For 10 crystals of space group R-3c, the volume per atom, lattice parameter c and band gap were calculated with AM05, using VASP. The results are collected in the table that follows. The mean atomic mass in the table is not a result of the calculations. It follows directly from the chemical formula.

```
crystal	volume per atom (Å³)	mean atomic mass (u)	c (Å)	band gap (eV)
AlF3	11.4	20.99	12.54	7.79
Al2O3	8.6	20.39	13.02	6.13
YAlO3	10.1	32.78	12.61	5.07
LaGaO3	11.7	51.33	13.29	3.71
AlCl3	20.5	33.33	15.93	3.36
LiTaO3	10.7	47.18	13.69	3.21
InBO3	10.6	34.73	15.51	2.89
LiBiO3	12.2	52.78	14.32	0.63
Zr3C	18.4	71.42	15.86	0.00
Zr3N	17.7	71.92	15.56	0.00
```

The table points to an inverse tendency: the lattice parameter c mostly declines as the band gap grows. The tendency does not hold everywhere. For AlCl3, the band gap is 3.36 eV, above the 0.63 eV of LiBiO3, but the lattice parameter c of AlCl3, 15.93 Å, is larger than that of LiBiO3, 14.32 Å. A mean lattice parameter c of 13.74 Å is found for the 6 entries that contain oxygen, compared with 14.97 Å for the rest.